Band gaps across crystals with the zinc-blende structure

The rows hold 10 crystals with the zinc-blende structure. Their band gaps are calculated values, obtained with PBE in Elk. PBEsol was used for the relaxation that preceded these calculations. Mean atomic mass comes from the formula alone, not from the calculations.

| crystal | mean atomic mass (u) | band gap (eV) |
|---|---|---|
| BN | 12.4 | 4.5 |
| CdS | 72.2 | 1.1 |
| MoN | 55.0 | 0.0 |
| PtGe | 133.9 | 0.0 |
| BAs | 42.9 | 1.2 |
| TaGe | 126.8 | 0.0 |
| BSb | 66.3 | 0.7 |
| BP | 20.9 | 1.2 |
| AuBr | 138.4 | 0.0 |
| TiC | 29.9 | 0.4 |

The crystals that contain boron, 4 of them, have a mean band gap of 1.9 eV. For those that do not, it is 0.2 eV. Crystals with a larger band gap tend to have a lower mean atomic mass. Compare CdS with MoN. The band gap is 1.1 eV for CdS and 0.0 eV for MoN. The mean atomic mass is 72.2 u and 55.0 u. So CdS has the larger band gap and yet the higher mean atomic mass.